The table lists the band gaps of 10 crystals that contain zinc, calculated with AM05 in Quantum ESPRESSO. Prior to these calculations, each structure was relaxed using PBE. The mean atomic mass is not a calculated result but follows from the formula. The band gaps here come from AM05, which usually gives values smaller than measured ones. These results say nothing about whether each crystal can be made, and some are known only on paper.

\begin{tabular}{lrrr}
\hline
crystal & structure & mean atomic mass (u) & band gap (eV) \\
\hline
Mg3ZnO4 & Pm-3m & 25.3 & 2.03 \\
ZnSO4 & F-43m & 26.9 & 4.27 \\
MgZnCdO3 & Imm2 & 41.7 & 0.75 \\
CaZnPt2F12 & P-1 & 45.2 & 2.15 \\
ZnRh2O4 & spinel & 47.9 & 0.75 \\
Zn4CdS5 & I-4m2 & 53.4 & 1.60 \\
MnZn & CsCl type & 60.2 & 0.00 \\
ZnNi & CsCl type & 62.0 & 0.00 \\
ZnCu & CsCl type & 64.5 & 0.00 \\
ZrTi2Zn2Sn2 & Fmmm & 79.3 & 0.00 \\
\hline
\end{tabular}

Mean band gap: 1.95 eV for the 4 crystals that contain oxygen, 0.62 eV for the others. Broadly, a larger band gap goes with a lower mean atomic mass in this set. Compare Zn4CdS5 and MgZnCdO3: Zn4CdS5 has the larger band gap, 1.60 eV against 0.75 eV, yet its mean atomic mass of 53.4 u is higher than the 41.7 u found for MgZnCdO3.